Minimum direct gaps of crystals that contain selenium

SIESTA 5.4.2 calculations with WC give the minimum direct gaps of the 15 crystals that contain selenium listed here. Before these calculations, each structure was relaxed with PBEsol. The mean atomic mass requires no calculation beyond the formula.

```
crystal             minimum direct gap (eV)  mean atomic mass (u)
Sc2SeO2 (I4/mmm)                      2.046                 40.18
BaSeO4 (F-43m)                        3.357                 46.72
Zn3SeS2 (P3m1)                        1.689                 56.54
MgCdSeS (R3m)                         1.739                 61.94
LiAlCo4Se8 (F-43m)                    0.348                 64.39
YAlSe3 (Imma)                         0.633                 70.56
CsBSe3 (P2_1/c)                       1.739                 76.13
Zn4CdSe5 (R3m)                        0.952                 76.88
Sn2Se3S (C2)                          1.163                 84.40
ZnCd2Te2Se (P3m1)                     0.465                104.06
Cd3Te2Se (Imm2)                       0.604                111.90
BiSbSe3 (Pnma)                        0.898                113.53
Pb2SeS (R-3m)                         0.264                131.36
CdPb5Se6 (C2/m)                       0.743                135.19
SnPb4TeSe4 (R3m)                      0.198                139.10
```

Among these crystals, BaSeO4 shows the largest minimum direct gap and SnPb4TeSe4 the smallest, with 3.357 eV and 0.198 eV. A larger minimum direct gap tends to go with a lower mean atomic mass. The trend does not hold for BiSbSe3 and LiAlCo4Se8: with a larger minimum direct gap (0.898 eV against 0.348 eV), BiSbSe3 has a higher mean atomic mass (113.53 u against 64.39 u). A further exception is Sn2Se3S: its minimum direct gap is larger than that of YAlSe3 (1.163 eV vs. 0.633 eV), yet its mean atomic mass is higher (84.40 u vs. 70.56 u). A mean minimum direct gap of 0.402 eV holds for the 3 crystals that contain lead, compared with 1.303 eV for the others.